Crystals of three elements and their calculated mean nearest-neighbour distance and density of states near the Fermi level

Calculations with PBEsol in GPAW supply the mean nearest-neighbour distance and density of states near the Fermi level of 8 crystals of three elements, and these values make up the table below.

```
crystal,structure,mean nearest-neighbour distance (Å),DOS within 0.2 eV of the Fermi level (states/eV per atom)
NaTiO2,R-3m,2.129,0.486
WMo4C5,Amm2,2.179,0.205
ScNbSi4,I4/mmm,2.589,0.542
Ta2GeTe,Imm2,2.658,0.246
Ta2NbIr,Heusler,2.772,0.450
CsInCl3,cubic perovskite,2.900,0.178
In4Au3Sn,P4mm,2.990,0.354
SrSn2Sb2,P-3m1,3.050,0.560
```

No clear tendency links the mean nearest-neighbour distance with the density of states near the Fermi level in this set of crystals. Among these crystals, SrSn2Sb2 has the highest density of states near the Fermi level and CsInCl3 the lowest.